For 16 crystals that contain tungsten, we calculated mean nearest-neighbour distance and formation energy with rev-vdW-DF2, using VASP. The results are given in the following table. Only the mean atomic mass is not a calculated quantity here. It is fixed by the formula.

| crystal | mean nearest-neighbour distance (Å) | mean atomic mass (u) | formation energy (eV/atom) |
|---|---|---|---|
| ReWO6 (Pmma) | 1.8209 | 58.3 | -1.8783 |
| ZrWS4 (P2/m) | 2.4623 | 67.2 | -1.1218 |
| Ta3WTe7Se (Pm) | 2.7665 | 141.6 | -0.2901 |
| NbReWMoS8 (Pmm2) | 2.4114 | 67.9 | -0.9257 |
| WMo3Te7S (P3m1) | 2.6838 | 116.4 | -0.2737 |
| VWMo2O8 (Pmm2) | 2.0088 | 46.2 | -2.1374 |
| VW3SeS7 (P3m1) | 2.4116 | 75.5 | -0.9305 |
| W2Se3S (P2_1/m) | 2.4810 | 106.1 | -0.6516 |
| WMo3Se8 (Pm) | 2.5504 | 92.0 | -0.5461 |
| W3MoSe6S2 (P3m1) | 2.5030 | 98.8 | -0.6728 |
| PtWSe4 (Pmn2_1) | 2.5142 | 115.8 | -0.2388 |
| Ta2W2Te3Se5 (P3m1) | 2.6263 | 125.6 | -0.4704 |
| HfWTe4 (P2/m) | 2.7892 | 145.5 | -0.2983 |
| WTe2 (Pmn2_1) | 2.7594 | 146.3 | -0.0774 |
| WSnTe2S2 (P-6m2) | 2.6887 | 103.6 | -0.1577 |
| W2S3O3 (Cmm2) | 1.9911 | 64.0 | -1.1438 |

Among these crystals, HfWTe4 has the largest mean nearest-neighbour distance (2.7892 Å), while ReWO6 has the smallest (1.8209 Å). When the crystals are compared pairwise, the one with the higher mean atomic mass mostly has the larger mean nearest-neighbour distance too. Not every pair follows the rule. For W2Se3S the mean atomic mass is 106.1 u and for WMo3Se8 it is 92.0 u, yet the mean nearest-neighbour distance of W2Se3S (2.4810 Å) is smaller than that of WMo3Se8 (2.5504 Å). Calculations of this kind do not show whether all of these crystals can be made, and some of them exist only on paper.